## Minimum direct gaps of crystals that contain zinc

For 9 crystals that contain zinc, the minimum direct gaps were calculated with HSE06. The calculations were done in the unnamed code. The table shows the results. The structures used here come from an earlier relaxation with r2SCAN+rVV10. The calculations did not produce the mean atomic mass. It was worked out from the formula.

```
crystal  structure  mean atomic mass (u)  minimum direct gap (eV)
ZnH6C2      P2_1/c                    11                    5.675
ZnGe2H6     P2_1/c                    24                    3.637
ZnMoO4        C2/c                    38                    4.218
ZnS      rock salt                    49                    3.501
ZnS           Cmcm                    49                    3.278
ZnPb2H6     P2_1/c                    54                    2.255
ZnPbO2        P4mm                    76                    3.231
ZnSnSe2      P-6m2                    86                    1.060
ZnPbSe2      P-6m2                   108                    0.790
```

When the minimum direct gap is larger, the mean atomic mass is usually lower. One exception can be seen when ZnMoO4 is compared with ZnGe2H6. ZnMoO4 has the larger minimum direct gap, 4.218 eV against 3.637 eV. But its mean atomic mass is higher, 38 u against 24 u.